Crystals of space group R3 that contain oxygen: band gap, lattice parameter c and mean nearest-neighbour distance

We consider 6 crystals of space group R3 that contain oxygen. Their band gap, lattice parameter c and mean nearest-neighbour distance, given in the table, are results of PBEsol calculations carried out in GPAW.

```
crystal     band gap (eV)  c (Å)  mean nearest-neighbour distance (Å)
Sc3AlO6               4.4  13.80                                 1.98
NaTi2BiO6             2.6  13.57                                 1.97
ScAlSnPbO6            2.2  14.44                                 2.03
ZrTiCd2O6             2.2  14.19                                 2.03
Cd2SiGeO6             2.0  14.95                                 1.90
MgTi2GeO6             1.5  14.22                                 1.94
```

The largest lattice parameter c in the table belongs to Cd2SiGeO6 (14.95 Å), the smallest to NaTi2BiO6 (13.57 Å). On the whole, crystals with a larger band gap have a smaller lattice parameter c. One exception is Sc3AlO6. Its band gap of 4.4 eV exceeds the 2.6 eV of NaTi2BiO6, while its lattice parameter c, at 13.80 Å, is larger than that of NaTi2BiO6, at 13.57 Å. For the 3 crystals that contain titanium, the mean lattice parameter c amounts to 13.99 Å, compared with 14.40 Å for the remainder of the table.

Measured band gaps are usually larger than those calculated with PBEsol.